We calculate the minimum direct gap, density and mean nearest-neighbour distance of 19 crystals of two elements with r2SCAN+D3(BJ)-ATM in the unnamed plane-wave code, and the table below gives the results. The mean atomic mass does not come from the calculations: it follows from the formula.

| crystal | structure | minimum direct gap (eV) | density (g/cm³) | mean nearest-neighbour distance (Å) | mean atomic mass (u) |
|---|---|---|---|---|---|
| CO2 | P6_222 | 7.2 | 3.0 | 1.38 | 14.67 |
| SiO2 | rutile | 6.6 | 4.3 | 1.76 | 20.03 |
| Al2O3 | Pna2_1 | 6.1 | 3.8 | 1.79 | 20.39 |
| AlCl3 | C2/m | 5.9 | 2.5 | 2.32 | 33.33 |
| MgCl2 | Pnnm | 5.9 | 2.5 | 2.48 | 31.74 |
| HfO2 | P4_2/nmc | 5.3 | 10.6 | 2.06 | 70.16 |
| MgH2 | rutile | 5.3 | 1.5 | 1.92 | 8.77 |
| Ta2O5 | C2/c | 3.9 | 8.8 | 1.89 | 63.13 |
| SrO | rock salt | 3.9 | 5.1 | 2.57 | 51.81 |
| TiO2 | Fd-3m | 3.8 | 1.8 | 1.81 | 26.62 |
| MgSe | rock salt | 3.6 | 4.3 | 2.72 | 51.64 |
| AlP | wurtzite | 2.9 | 2.4 | 2.36 | 28.98 |
| SnS2 | CdI2 type | 2.3 | 4.4 | 2.57 | 60.94 |
| ZnSe | P4_2/mnm | 2.1 | 5.1 | 2.42 | 72.18 |
| ZnO | P4_2/mnm | 1.2 | 5.5 | 1.93 | 40.69 |
| Ag2S3 | Fdd2 | 1.1 | 4.6 | 2.24 | 62.38 |
| SiSn | wurtzite | 0.5 | 4.5 | 2.59 | 73.40 |
| RuSi | P2_13 | 0.4 | 8.3 | 2.37 | 64.58 |
| CdO | P4_2/mnm | 0.2 | 6.3 | 2.16 | 64.20 |

HfO2 has the highest density in the table, 10.6 g/cm³, and MgH2 has the lowest density, 1.5 g/cm³. Crystals with a higher mean atomic mass mostly have a higher density as well. The tendency does not hold for SiSn and Ta2O5. Although SiSn has the higher mean atomic mass of the two, 73.40 u against 63.13 u, its density of 4.5 g/cm³ is lower than the 8.8 g/cm³ of Ta2O5. Density divides mean atomic mass by volume per atom, and SiSn loses on volume: 26.92 Å³ against 11.89 Å³ for Ta2O5. That is why it is less dense despite its heavier atoms.